This table collects 10 crystals of three elements together with their formation energy, effective hole mass and density. The values come from calculations with LDA, run in GPAW.

| crystal | structure | formation energy (eV/atom) | hole mass (mₑ) | density (g/cm³) |
|---|---|---|---|---|
| YGaN2 | P3m1 | -1.087 | 2.056 | 5.4 |
| ZrHfO4 | Cmmm | -3.811 | 1.915 | 7.6 |
| Ba2SnS3 | P-3m1 | -1.610 | 1.462 | 4.8 |
| Si3SnO8 | C2/m | -2.723 | 1.286 | 5.3 |
| Mg2ZnO3 | P-3m1 | -2.569 | 1.074 | 4.9 |
| BPSe4 | I-4 | -0.061 | 0.348 | 4.6 |
| HfIrSb | half-Heusler | -0.927 | 0.308 | 13.6 |
| Zn5HgTe6 | P3m1 | -0.348 | 0.191 | 6.5 |
| AlGa4As5 | Cm | -0.344 | 0.107 | 5.1 |
| BaLiBi | P6_3/mmc | -0.908 | 0.105 | 6.3 |

The density runs from 4.6 g/cm³ for BPSe4 up to 13.6 g/cm³ for HfIrSb. If you compare the formation energy with the density, no clear pattern shows up in this table.